# Antimony-doped crystals: substitution energy and maximum gap near the Fermi level

I ran 13 antimony-doped crystals through CP2K at the PBE level. The table gives their substitution energy and maximum gap near the Fermi level.

```
crystal     crystal structure                             defect  substitution energy (eV)  max. gap near the Fermi level (eV)
SiC                    P6_3mc         Sb-doped, cell of 32 atoms                       5.5                                 2.2
Ga5AsP4                   I-4         Sb-doped, cell of 40 atoms                       0.7                                 1.2
RbLaAl2As2                 Pm         Sb-doped, cell of 24 atoms                       0.4                                 0.3
Si5Ge3                  P-43m         Sb-doped, cell of 64 atoms                       1.1                                 0.7
GeSe                        –  Sb-doped, sheet, cell of 36 atoms                       1.6                                 0.9
SiO2                   P3_221         Sb-doped, cell of 27 atoms                       6.6                                 3.3
SiGe              zinc blende         Sb-doped, cell of 32 atoms                       1.1                                 0.5
TiO2                     Pbca         Sb-doped, cell of 48 atoms                       7.1                                 2.3
Si5GeN8                   I-4         Sb-doped, cell of 28 atoms                       6.3                                 1.2
Si5Ge                   P-3m1         Sb-doped, cell of 36 atoms                       1.3                                 0.6
WMoSe4                      –  Sb-doped, sheet, cell of 36 atoms                       4.0                                 0.5
Si3N4                  P6_3/m         Sb-doped, cell of 28 atoms                       7.3                                 1.8
HgTe                   P3_121         Sb-doped, cell of 24 atoms                       0.7                                 0.2
```

Of all these crystals, Sb-doped SiO2 has the largest maximum gap near the Fermi level and Sb-doped HgTe the smallest. The values are 3.3 eV and 0.2 eV. Maximum gap near the Fermi level and substitution energy tend to go together. Where the maximum gap near the Fermi level is larger, the substitution energy is usually higher too. Sb-doped Ga5AsP4 and Sb-doped WMoSe4 go against this. Sb-doped Ga5AsP4 has the larger maximum gap near the Fermi level of the two (1.2 eV against 0.5 eV), but its substitution energy is lower: 0.7 eV against 4.0 eV. These are neutral defects. Their energies count atoms as exchanged with the pure elements.